**Calculated Debye temperature and minimum optical phonon frequency of crystals of space group P3m1**

For each of 8 crystals of space group P3m1 the table gives Debye temperature and minimum optical phonon frequency from PBE calculations run in VASP.

| crystal | elastic Debye temperature (K) | min. optical phonon at Γ (cm⁻¹) |
|---|---|---|
| TiHgN2 | 282.9 | 59 |
| Zn2BeHgS4 | 300.0 | 34 |
| SrZnAlSi2 | 321.2 | 78 |
| Zn2BeSeS2 | 361.9 | 57 |
| YGaN2 | 366.9 | 118 |
| AlCoCu | 414.0 | 106 |
| Al2InN3 | 609.1 | 107 |
| AlBPN | 910.1 | 184 |

The Debye temperature is highest for AlBPN (910.1 K) and lowest for TiHgN2 (282.9 K). On the whole, the Debye temperature is higher for crystals whose minimum optical phonon frequency is higher. The tendency fails for TiHgN2 compared with Zn2BeHgS4. Its minimum optical phonon frequency is higher (59 cm⁻¹ against 34 cm⁻¹), but its Debye temperature is lower (282.9 K against 300.0 K).